For 13 crystals of space group P4/mmm that contain tantalum, the volume per atom and Fermi velocity were calculated with PBE using CP2K. The results are tabulated below.

```json
[
  {"crystal": "Ta2CN", "volume per atom (Å³)": 10.82, "mean Fermi velocity (×10⁵ m/s)": 9.71},
  {"crystal": "HfTaCN", "volume per atom (Å³)": 11.36, "mean Fermi velocity (×10⁵ m/s)": 8.84},
  {"crystal": "ZrTaB2", "volume per atom (Å³)": 13.20, "mean Fermi velocity (×10⁵ m/s)": 7.59},
  {"crystal": "TiTaC2", "volume per atom (Å³)": 10.67, "mean Fermi velocity (×10⁵ m/s)": 6.94},
  {"crystal": "TaMoN2", "volume per atom (Å³)": 10.46, "mean Fermi velocity (×10⁵ m/s)": 5.98},
  {"crystal": "TaRu", "volume per atom (Å³)": 15.89, "mean Fermi velocity (×10⁵ m/s)": 5.00},
  {"crystal": "TiTaW2", "volume per atom (Å³)": 16.52, "mean Fermi velocity (×10⁵ m/s)": 4.96},
  {"crystal": "TaAl2W", "volume per atom (Å³)": 16.09, "mean Fermi velocity (×10⁵ m/s)": 4.84},
  {"crystal": "TaNbAg2", "volume per atom (Å³)": 17.66, "mean Fermi velocity (×10⁵ m/s)": 4.73},
  {"crystal": "ZrTa", "volume per atom (Å³)": 20.55, "mean Fermi velocity (×10⁵ m/s)": 4.20},
  {"crystal": "TaCoRu2", "volume per atom (Å³)": 13.96, "mean Fermi velocity (×10⁵ m/s)": 3.78},
  {"crystal": "TaCu2Ru", "volume per atom (Å³)": 14.00, "mean Fermi velocity (×10⁵ m/s)": 3.57},
  {"crystal": "TiTa", "volume per atom (Å³)": 17.90, "mean Fermi velocity (×10⁵ m/s)": 3.46}
]
```

In general, the Fermi velocity was lower where the volume per atom was larger. An exception appeared between TiTaW2 and TaCoRu2. The volume per atom was 16.52 Å³ for TiTaW2 and 13.96 Å³ for TaCoRu2, but the Fermi velocity was 4.96 ×10⁵ m/s and 3.78 ×10⁵ m/s, so the Fermi velocity of TiTaW2 was higher.